Table of mean nearest-neighbour distance and effective electron mass for crystals that contain hafnium

LDA calculations in ABINIT give the mean nearest-neighbour distance and effective electron mass of the 8 crystals that contain hafnium listed here. The calculations do not settle whether these crystals can be made, and some of them have never existed outside paper.

| crystal | structure | mean nearest-neighbour distance (Å) | electron mass (mₑ) |
|---|---|---|---|
| BaSrHfTiO6 | Pmm2 | 2.0903 | 0.60 |
| HfGeO4 | Cmmm | 1.9161 | 0.37 |
| SrHfS3 | cubic perovskite | 2.6339 | 0.19 |
| SrHf2PbO6 | Fm-3m | 2.1960 | 0.36 |
| HfPbO3 | cubic perovskite | 2.2001 | 0.26 |
| BaHf2PbO6 | I4mm | 2.1561 | 0.40 |
| ZrHf3O8 | P2/m | 2.0537 | 0.86 |
| HfSi2SnO8 | Cmmm | 1.8224 | 0.43 |

Of all entries, SrHfS3 has the largest mean nearest-neighbour distance (2.6339 Å) and HfSi2SnO8 the smallest (1.8224 Å). Effective electron mass and mean nearest-neighbour distance tend to move in opposite directions, a larger effective electron mass mostly paired with a smaller mean nearest-neighbour distance. Against this tendency, BaSrHfTiO6 has a larger effective electron mass than HfGeO4 (0.60 mₑ against 0.37 mₑ) and yet a larger mean nearest-neighbour distance (2.0903 Å against 1.9161 Å). ZrHf3O8 is a further exception: its effective electron mass is larger than that of HfSi2SnO8 (0.86 mₑ against 0.43 mₑ), yet its mean nearest-neighbour distance is larger (2.0537 Å against 1.8224 Å).